## Point defects in crystals that contain selenium: distance to the site's neighbours and maximum gap near the Fermi level

For 6 point defects in crystals that contain selenium, the distance to the site's neighbours and maximum gap near the Fermi level listed here were obtained from calculations with r2SCAN+D3(BJ), carried out in the unnamed code.

| crystal | crystal structure | defect | mean distance to neighbours (Å) | max. gap near the Fermi level (eV) |
|---|---|---|---|---|
| SnSe2 | CdI2 type | Ca-doped, cell of 27 atoms | 2.86 | 0.495 |
| Zr2Sn2SeS7 | P3m1 | 14.3% Br | 2.79 | 0.497 |
| Ga3InTeSe3 | P3m1 | I-doped, cell of 32 atoms | 2.78 | 0.835 |
| Ga8Se5S3 | P3m1 | Ge-doped, cell of 48 atoms | 2.47 | 0.683 |
| AlSe | P6_3mc | As-doped, cell of 48 atoms | 2.39 | 0.886 |
| WSe2 | P6_3/mmc | C-doped, cell of 24 atoms | 2.02 | 0.220 |

The distance to the site's neighbours and the maximum gap near the Fermi level do not appear to be related in any systematic way here. Of the crystals in the table, Ca-doped SnSe2 has the largest distance to the site's neighbours, at 2.86 Å, and C-doped WSe2 the smallest, at 2.02 Å.